# Crystals that contain lead: calculated mean nearest-neighbour distance, maximum zone-centre phonon frequency without LO shift and density

The mean nearest-neighbour distance, maximum zone-centre phonon frequency without LO shift and density shown here for 11 crystals that contain lead were not measured but calculated, with SevenNet-0 as implemented in SevenNet.

```
crystal      structure  mean nearest-neighbour distance (Å)  max. phonon at Γ, no LO shift (cm⁻¹)  density (g/cm³)
TiSnPb2S6         Pmm2                                 2.47                                 481.1            4.926
GePbSe4           Cmmm                                 2.59                                 205.3            5.732
Sc4AgPb          P-6m2                                 2.96                                 216.8            5.957
Ba3Nb2PbO9    P6_3/mmc                                 2.19                                 809.3            6.060
Pb2Br2O           Cmmm                                 2.77                                 316.2            6.955
ZrAl2PbO6          R32                                 1.99                                 769.9            6.955
BaSnPbO4        Cmc2_1                                 2.20                                 673.6            7.441
ZrTi2Pb3O9        Cmmm                                 2.11                                 784.3            7.864
CaPt3PbO8          R3m                                 2.10                                 548.6            8.634
CaPb3       Cu3Au type                                 3.50                                  81.1            9.036
FeCo2Pb        Heusler                                 2.63                                 155.3           11.272
```

The maximum zone-centre phonon frequency without LO shift ranged from 81.1 cm⁻¹ for CaPb3 to 809.3 cm⁻¹ for Ba3Nb2PbO9. In most cases, a higher maximum zone-centre phonon frequency without LO shift was accompanied by a smaller mean nearest-neighbour distance. A comparison of Sc4AgPb and FeCo2Pb gave a contrary result: Sc4AgPb had a higher maximum zone-centre phonon frequency without LO shift (216.8 cm⁻¹, against 155.3 cm⁻¹ for FeCo2Pb), but its mean nearest-neighbour distance was larger (2.96 Å, against 2.63 Å). Another exception involved Ba3Nb2PbO9 and ZrAl2PbO6. Although Ba3Nb2PbO9 had the higher maximum zone-centre phonon frequency without LO shift, at 809.3 cm⁻¹ against 769.9 cm⁻¹ for ZrAl2PbO6, its mean nearest-neighbour distance of 2.19 Å was larger than the 1.99 Å found for ZrAl2PbO6. A mean maximum zone-centre phonon frequency without LO shift of 650.3 cm⁻¹ was found for the 6 crystals that contain oxygen, and one of 227.9 cm⁻¹ for the rest.

Calculations of this kind did not establish whether all of these crystals could be made, and some of them existed only on paper.